Maximum zone-centre phonon frequency without LO shift, bulk modulus, Young's modulus and density across crystals of space group C2, as calculated

Each of the 11 crystals of space group C2 in this table has its maximum zone-centre phonon frequency without LO shift, bulk modulus, Young's modulus and density from a PET-MAD-S 1.6+D3(BJ) calculation run in UPET.

```
crystal      max. phonon at Γ, no LO shift (cm⁻¹)  bulk modulus (GPa)  Young's modulus (GPa)  density (g/cm³)
Sc2In2Sb3F3                                 410.4                40.7                     27              4.9
Sc2In2As3F3                                 415.1                46.6                     45              4.6
Li2Al2TeSe3                                 384.7                37.5                     49              3.7
V2AuSbO7                                    960.0                35.7                     58              5.6
In2Cu2SeS3                                  316.8                69.7                     61              5.1
Ga2Cu2SeS3                                  346.4                77.9                     84              4.8
Al2Cu2SeS3                                  435.2                82.2                     85              3.9
Ga3In2As5                                   254.4                61.3                     87              5.5
Ga3In2P5                                    371.7                75.2                    107              4.5
Ga3In2N5                                    658.7               170.3                    214              6.6
Si3Ge3N8                                    938.7               246.0                    338              4.8
```

No clear link between density and Young's modulus emerges from these rows. Replacing one element, step by step, by the one below it in the same group raises the density throughout: Al2Cu2SeS3 3.9 g/cm³, Ga2Cu2SeS3 4.8 g/cm³, In2Cu2SeS3 5.1 g/cm³. No other crystal in the table reaches the density of Ga3In2N5, 6.6 g/cm³, and none falls below that of Li2Al2TeSe3, 3.7 g/cm³.

A calculation can describe a crystal without showing that it can be made. Some of the crystals here exist only on paper.